The table lists Debye temperature and minimum optical phonon frequency for 8 crystals of three elements, calculated with PET-OMat-S in UPET.

```
crystal	elastic Debye temperature (K)	min. optical phonon at Γ (cm⁻¹)
CrWB8 (C2/m)	935.7	202.1
Al3PN2 (I-4m2)	706.4	197.2
Ti4TaC5 (R-3m)	762.0	102.9
In3CoCu (P3m1)	269.4	93.4
Co2RhRu2 (R3m)	494.6	82.0
ZnAgPt2 (P4/mmm)	238.2	67.8
ZnHg2Te3 (Imm2)	155.9	24.8
ScAgSe2 (P4/mmm)	227.2	-68.9
```

CrWB8 shows the highest Debye temperature here (935.7 K), while ZnHg2Te3 shows the lowest (155.9 K). Where the minimum optical phonon frequency is higher, the Debye temperature is usually higher too. One case against the tendency is Al3PN2 versus Ti4TaC5: minimum optical phonon frequency 197.2 cm⁻¹ against 102.9 cm⁻¹, but Debye temperature 706.4 K against 762.0 K, so the Debye temperature of Al3PN2 is lower.

The table reports imaginary frequencies as negative numbers. Where they occur, the structure is not stable in this form.